Calculated formation energy, minimum direct gap and effective electron mass of crystals that contain aluminium

For each of the 7 crystals that contain aluminium below, the formation energy, minimum direct gap and effective electron mass were calculated with PBEsol, using Quantum ESPRESSO 7.5.

```
crystal	structure	formation energy (eV/atom)	minimum direct gap (eV)	electron mass (mₑ)
Li4TaAlO6	Amm2	-2.5225	3.67	1.4
Al4Ga2As3P3	Pm	-0.4481	1.28	0.3
Al3CuP2Se2	P-4m2	-0.5807	0.89	0.4
Al2Ga2AsP3	Pm	-0.4585	1.27	0.4
Zn2Al3GaO8	Cm	-2.3261	2.31	0.3
Al2GaIn3As3P3	Cm	-0.3113	0.92	0.1
BaHfAl2O6	R32	-2.9800	3.29	0.5
```

The formation energy is highest for Al2GaIn3As3P3, at −0.3113 eV/atom, and lowest for BaHfAl2O6, at −2.9800 eV/atom. On the whole, the formation energy tends to be lower where the effective electron mass is larger. Al2Ga2AsP3 does not follow this pattern: its effective electron mass is larger than that of Zn2Al3GaO8 (0.4 mₑ against 0.3 mₑ), yet its formation energy is higher (−0.4585 eV/atom against −2.3261 eV/atom). Among the 3 crystals that contain oxygen, the formation energy averages −2.6095 eV/atom. Among the remaining crystals it averages −0.4496 eV/atom.